Calculated change in volume per atom, distance to the site's neighbours and density of states near the Fermi level for point defects in crystals that contain titanium

We calculated the change in volume per atom, distance to the site's neighbours and density of states near the Fermi level of 7 point defects in crystals that contain titanium with HSE03, using the unnamed plane-wave code. The results are collected in the table.

| crystal | crystal structure | defect | change in volume (%) | mean distance to neighbours (Å) | DOS within 0.4 eV of the Fermi level (states/eV per atom) |
|---|---|---|---|---|---|
| Ti2In5 | P4/mbm | Zr-doped, cell of 28 atoms | 1.342 | 3.057 | 0.536 |
| Ti3AlC | Pm-3m | Pb-doped, cell of 40 atoms | 0.781 | 3.001 | 0.531 |
| Zr3Ti3SiGe2 | P-62m | Bi-doped, cell of 54 atoms | 1.088 | 2.902 | 0.492 |
| TiN | rock salt | 12.5% Pd | 3.489 | 2.261 | 0.363 |
| Ti2AlC | P6_3/mmc | S-doped, cell of 32 atoms | 2.003 | 2.252 | 0.351 |
| TiRu | CsCl type | 25% Mn | -1.061 | 2.638 | 0.346 |
| TiSi2 | Fddd | 12.5% Mg | 1.778 | 2.776 | 0.298 |

The highest density of states near the Fermi level in the table was found for Zr-doped Ti2In5, at 0.536 states/eV per atom. The lowest density of states near the Fermi level was that of TiSi2 with 12.5% Mg, at 0.298 states/eV per atom. As a tendency, a larger distance to the site's neighbours went with a higher density of states near the Fermi level in this table. The trend did not hold for TiSi2 with 12.5% Mg and TiN with 12.5% Pd: TiSi2 with 12.5% Mg had the larger distance to the site's neighbours (2.776 Å, against 2.261 Å for TiN with 12.5% Pd), but its density of states near the Fermi level, 0.298 states/eV per atom, was lower than that of TiN with 12.5% Pd, 0.363 states/eV per atom.